### Elastic constant C13, longitudinal speed of sound, elastic constant C12 and minimum optical phonon frequency of crystals of space group R32 that contain oxygen

For 13 crystals of space group R32 that contain oxygen, the elastic constant C13, longitudinal speed of sound, elastic constant C12 and minimum optical phonon frequency were calculated with MACE-MPA-0+D3(BJ) in MACE and are given in the table.

```
crystal    C13 (GPa)  longitudinal speed of sound (km/s)  C12 (GPa)  min. optical phonon at Γ (cm⁻¹)
CdSnO3          98.3                                 5.5        143                               80
LuYO3           93.0                                 5.7        135                              131
SrTi2B2O7       60.2                                 5.8         64                               34
LuGaO3         126.5                                 5.8        152                              124
MgHfO3          98.6                                 6.0        115                              137
YInO3          108.2                                 6.1        133                              127
LuScO3         102.0                                 6.2        145                              147
ScInO3         111.2                                 6.8        140                              152
AlInO3         116.6                                 7.3        164                              151
YAlO3          122.2                                 7.8        145                              129
MgGeO3          93.4                                 7.9        121                              207
ScAlO3         116.3                                 9.2        150                              204
MgSiO3         109.2                                10.0        156                              213
```

Most crystals with a higher longitudinal speed of sound also show a higher minimum optical phonon frequency. The tendency does not hold for YAlO3 and LuScO3. Although YAlO3 has a higher longitudinal speed of sound, 7.8 km/s against 6.2 km/s, its minimum optical phonon frequency of 129 cm⁻¹ is lower than the 147 cm⁻¹ of LuScO3. Another exception concerns YInO3 and LuYO3. The longitudinal speed of sound of YInO3 is higher (6.1 km/s against 5.7 km/s), but its minimum optical phonon frequency is lower (127 cm⁻¹ against 131 cm⁻¹ for LuYO3). The longitudinal speed of sound is almost equal for YAlO3 and MgGeO3, at 7.8 km/s and 7.9 km/s. Their minimum optical phonon frequencies differ clearly, at 129 cm⁻¹ and 207 cm⁻¹. For the 3 crystals that contain magnesium, the mean minimum optical phonon frequency is 186 cm⁻¹, against 128 cm⁻¹ for the rest. The highest minimum optical phonon frequency in the table belongs to MgSiO3, at 213 cm⁻¹, and the lowest to SrTi2B2O7, at 34 cm⁻¹.